Crystals of space group P-4m2: calculated band gap, mean nearest-neighbour distance and density

Using VASP at the TM level, I obtained the band gap, mean nearest-neighbour distance and density for 16 crystals of space group P-4m2, as tabulated below.

```
crystal      band gap (eV)  mean nearest-neighbour distance (Å)  density (g/cm³)
In2Cu2SnSb             0.0                               2.7314             7.85
In2Au2SnSb             0.0                               2.8577             9.90
Ga2BiSb                0.0                               2.6638             6.58
Si2GeC                 0.0                               2.0550             3.96
Ga3AuAs2Se2            0.0                               2.4600             6.33
HgCdSe2                0.0                               2.6548             6.76
ZnPbTe2                0.2                               2.7691             6.09
Ga3CuAs2Se2            0.2                               2.4155             5.47
B2PN                   0.4                               1.7288             3.21
HgZnTe2                0.4                               2.6862             6.94
B2SbP                  0.5                               2.0572             5.05
MgHgSe2                0.6                               2.6012             5.77
HgPbSe2                0.7                               2.7768             6.93
B2AsP                  1.0                               1.9893             4.25
Zn3CdSe4               1.2                               2.4711             5.43
MgCdS2                 2.3                               2.4636             3.52
```

In2Au2SnSb shows the highest density in the table, 9.90 g/cm³, while B2PN shows the lowest, 3.21 g/cm³. A higher density mostly goes along with a larger mean nearest-neighbour distance in this set.

Compare HgCdSe2 and ZnPbTe2. The density of HgCdSe2 is higher (6.76 g/cm³ against 6.09 g/cm³), but its mean nearest-neighbour distance is smaller (2.6548 Å against 2.7691 Å), contrary to the tendency. B2SbP is a further exception: its density is higher than that of MgCdS2 (5.05 g/cm³ against 3.52 g/cm³), yet its mean nearest-neighbour distance is smaller than that of MgCdS2 (2.0572 Å against 2.4636 Å). The mean density is 4.17 g/cm³ for the 3 crystals that contain phosphorus and 6.27 g/cm³ for those that do not.